Point defects in crystals that contain molybdenum: calculated outward shift of the neighbours, defect formation energy and gap between filled and empty levels

The table below contains 9 point defects in crystals that contain molybdenum, together with their outward shift of the neighbours, defect formation energy and gap between filled and empty levels as calculated in VASP 6.6.1 with r2SCAN+D3(BJ).

\begin{tabular}{lrrrrr}
\hline
crystal & crystal structure & defect & mean outward shift of neighbours (Å) & defect formation energy (eV) & gap between filled and empty levels (eV) \\
\hline
WMoSe2S2 & Cm & S vacancy (site 3 of 4), cell of 23 atoms & -0.043 & 3.6 & 0.60 \\
Mo4TeSeS6 & Cm & Se-on-S antisite (site 4 of 6), cell of 24 atoms & 0.026 & 0.4 & 0.67 \\
WMoSeS3 & P3m1 & S-on-Se antisite, cell of 24 atoms & -0.021 & -0.5 & 1.01 \\
Mo2Se3S & P3m1 & Mo vacancy (next to 6 Se), cell of 23 atoms & -0.055 & 5.6 & 0.00 \\
WMo3Se4S4 & P3m1 & S vacancy (site 2 of 4), cell of 35 atoms & 0.008 & 3.5 & 0.13 \\
WMo3S8 & Pmm2 & W-on-Mo antisite (site 1 of 3), cell of 24 atoms & -0.001 & 0.2 & 1.00 \\
MoSeS & P-3m1 & Se-on-Mo antisite, cell of 24 atoms & 0.086 & 6.0 & 0.13 \\
Mo4Se5S3 & P3m1 & S vacancy (site 1 of 3), cell of 35 atoms & 0.014 & 3.5 & 0.08 \\
Mo2TeSeS2 & P3m1 & Se-on-Mo antisite (next to 3 S and 3 Te), cell of 24 atoms & 0.149 & 4.9 & 0.00 \\
\hline
\end{tabular}

On the whole, a higher defect formation energy goes together with a smaller gap between filled and empty levels in this table. An exception is found in the Se-on-Mo antisite in MoSeS and the Se-on-Mo antisite in Mo2TeSeS2: although the defect formation energy of the Se-on-Mo antisite in MoSeS is higher (6.0 eV against 4.9 eV), its gap between filled and empty levels is larger than that of the Se-on-Mo antisite in Mo2TeSeS2 (0.13 eV against 0.00 eV).

The defect formation energy ranges from -0.5 eV for the S-on-Se antisite in WMoSeS3 to 6.0 eV for the Se-on-Mo antisite in MoSeS. The mean defect formation energy is 1.7 eV for the 4 crystals that contain tungsten and 4.1 eV for the others.

The defect energies are for neutral defects, with atoms exchanged with the pure elements.